Calculations with PET-OMAD-S in UPET 0.3.1 gave the density and basal-plane thermal expansion coefficient at 300 K of the 9 crystals of space group R-3m shown below.

| crystal | density (g/cm³) | basal-plane thermal expansion coefficient at 300 K (×10⁻⁶/K) |
|---|---|---|
| YTlTe2 | 6.92 | 25.6 |
| NaInS2 | 4.04 | 19.0 |
| NaBiS2 | 5.23 | 17.3 |
| KLaO2 | 4.85 | 14.0 |
| CsYS2 | 4.26 | 10.3 |
| YScIn2N4 | 6.91 | 9.5 |
| ZrHfN2 | 10.67 | 8.9 |
| HfTaC2 | 13.84 | 6.5 |
| Rh | 12.68 | 5.9 |

A larger basal-plane thermal expansion coefficient at 300 K generally goes with a lower density. YTlTe2 and CsYS2 depart from this. YTlTe2 has the larger basal-plane thermal expansion coefficient at 300 K (25.6 ×10⁻⁶/K against 10.3 ×10⁻⁶/K), yet its density is higher (6.92 g/cm³ against 4.26 g/cm³). Of all entries, HfTaC2 has the highest density, at 13.84 g/cm³. NaInS2 has the lowest, at 4.04 g/cm³. The 3 crystals that contain sulfur have a mean density of 4.51 g/cm³, against 9.31 g/cm³ for the others.